Calculated density and minimum direct gap for crystals that contain scandium

For 11 crystals that contain scandium, the density and minimum direct gap were obtained from rVV10 calculations carried out in the unnamed code, and the results are compiled below.

\begin{tabular}{lrrr}
\hline
crystal & structure & density (g/cm³) & minimum direct gap (eV) \\
\hline
ScCl3 & R-3 & 2.4 & 3.686 \\
ScTaPb2O6 & Pmm2 & 8.7 & 2.643 \\
MgSc2Se4 & R-3m & 3.6 & 1.813 \\
Sc2Ge2O5 & P-3m1 & 4.4 & 1.152 \\
Sc2Ge2S5 & P-3m1 & 3.4 & 1.079 \\
Sc3GeSbSe7 & P3m1 & 4.8 & 0.903 \\
ScSiTe3 & P-31m & 4.9 & 0.882 \\
Sc2GeTe2S2 & R3m & 4.3 & 0.818 \\
ScPbAsBr2 & P-6m2 & 4.3 & 0.796 \\
ScB2N3 & Amm2 & 2.9 & 0.745 \\
ScGeSbS4 & R3m & 3.8 & 0.387 \\
\hline
\end{tabular}

No clear relation between minimum direct gap and density is apparent in this set. The upper end of the density range is occupied by ScTaPb2O6 (8.7 g/cm³) and the lower end by ScCl3 (2.4 g/cm³).